Using UPET at the PET-OMat-S level, we obtain the mean nearest-neighbour distance and density of 13 crystals of two elements, listed in the table. The mean atomic mass does not come from the calculations. It follows from the formula.

| crystal | mean atomic mass (u) | mean nearest-neighbour distance (Å) | density (g/cm³) |
|---|---|---|---|
| Cr2F5 (C2/c) | 28.4 | 1.95 | 3.444 |
| Mn4Al11 (P-1) | 34.4 | 2.46 | 4.073 |
| SiSn (P-3m1) | 73.4 | 2.57 | 4.422 |
| Cs2Te3 (Cmc2_1) | 129.7 | 3.24 | 4.458 |
| CuS (P6_3mc) | 47.8 | 2.25 | 4.504 |
| Ti3Se4 (C2/m) | 65.6 | 2.57 | 5.496 |
| Al5Ir (R-3c) | 54.5 | 2.70 | 5.954 |
| GaSb (P4/mmm) | 95.7 | 2.79 | 6.042 |
| MgAg2 (Cmcm) | 80.0 | 2.86 | 7.308 |
| Nb3Sb2 (R-3m) | 104.4 | 2.87 | 8.028 |
| NbRh (P4/mmm) | 97.9 | 2.81 | 10.154 |
| AgRu (Cmmm) | 104.5 | 2.71 | 10.935 |
| MnW (Cmm2) | 119.4 | 2.51 | 14.283 |

- Crystals with a higher mean atomic mass mostly have a larger mean nearest-neighbour distance as well.
- A case that does not fit is the comparison of MnW (mean atomic mass 119.4 u, mean nearest-neighbour distance 2.51 Å) with MgAg2 (mean atomic mass 80.0 u, mean nearest-neighbour distance 2.86 Å), where the higher mean atomic mass is accompanied by a smaller mean nearest-neighbour distance.
- The mean nearest-neighbour distance spans from 1.95 Å for Cr2F5 to 3.24 Å for Cs2Te3.